Work function and maximum atomic spin moment for a set of films with (110) faces

For 10 films with (110) faces, we calculated work function and maximum atomic spin moment with PBE, using VASP. The results are given in the following table. Structural relaxation had been done separately, with PBEsol, prior to the calculations reported here.

\begin{tabular}{lrrrr}
\hline
crystal & crystal structure & film & work function (eV) & max. spin moment of an atom (μB) \\
\hline
CoNiPt2(110) & Pmmm & 6.4 Å & 5.23 & 2.0 \\
ZnAlGa2Co4(110) & – & 8 Å, Zn at the surface & 4.77 & 0.3 \\
MnCo2Si(110) & Heusler & 7.9 Å & 4.75 & 3.4 \\
Fe3NiB2(110) & Fmm2 & 7.2 Å & 4.43 & 2.6 \\
Fe2Ni2Ru(110) & – & 8 Å, Ru at the surface & 4.69 & 2.7 \\
Fe2PdPt(110) & Pmmm & 4.3 Å & 4.85 & 3.0 \\
Fe3Ni2(110) & – & 8 Å, Fe at the surface & 4.37 & 2.8 \\
GaFe3(110) & – & 8 Å, Fe at the surface & 4.68 & 2.5 \\
ZrCrN2(110) & P4/mmm & 8.8 Å & 2.82 & 2.8 \\
CoRu2Sn(110) & Heusler & 6.5 Å & 4.56 & 1.8 \\
\hline
\end{tabular}

Among these crystals, MnCo2Si(110) has the largest maximum atomic spin moment (3.4 μB), while ZnAlGa2Co4(110) has the smallest (0.3 μB). No clear connection between the maximum atomic spin moment and the work function can be seen in these data. Averaged over the 4 crystals that contain cobalt, the maximum atomic spin moment is 1.9 μB. For the remaining crystals the average is 2.7 μB.